## Crystals of space group P4_2/mnm: band gaps

Values of band gaps for 6 crystals of space group P4_2/mnm are given below. They were calculated with Quantum ESPRESSO 7.5 at the AM05 level. Before these calculations, all structures had been relaxed with PBEsol. Mean atomic masses are given from the formula and are not calculation results.

```
crystal  mean atomic mass (u)  band gap (eV)
HfO2                       70           3.97
ZrO2                       41           3.59
TiO2                       27           1.92
WO2                        72           0.00
VO2                        28           0.00
MoO2                       43           0.00
```

Consider TiO2 1.92 eV, ZrO2 3.59 eV, HfO2 3.97 eV. Only one element differs, moving down a group, and the band gap rises throughout. For these crystals, the band gap and the mean atomic mass appear unrelated. AM05 usually gives band gaps smaller than measured values.